## Computed bulk modulus, mean nearest-neighbour distance and shear modulus of crystals that contain selenium

We report the bulk modulus, mean nearest-neighbour distance and shear modulus of 6 crystals that contain selenium. All values were obtained from PET-OMat-S calculations performed with UPET.

```
crystal	structure	bulk modulus (GPa)	mean nearest-neighbour distance (Å)	shear modulus (GPa)
PbSe	rock salt	42.5	3.1087	22
SrMgTeSe	R3m	42.4	2.9768	20
Ge2PbTe2Se	Cm	30.6	2.7747	15
LiAgSe	half-Heusler	47.9	2.7158	10
MgZn4CdSe2S4	C222	58.8	2.4208	26
BeCu2GeTe3Se	P1	53.6	2.4065	27
```

- With some exceptions, the crystals with a higher bulk modulus show a smaller mean nearest-neighbour distance.
- One departure from the trend concerns PbSe and Ge2PbTe2Se: the bulk modulus of PbSe is higher (42.5 GPa versus 30.6 GPa), yet its mean nearest-neighbour distance (3.1087 Å) is larger than that of Ge2PbTe2Se (2.7747 Å).
- Of all entries, PbSe shows the largest mean nearest-neighbour distance, 3.1087 Å, whereas the mean nearest-neighbour distance of BeCu2GeTe3Se, 2.4065 Å, is the smallest.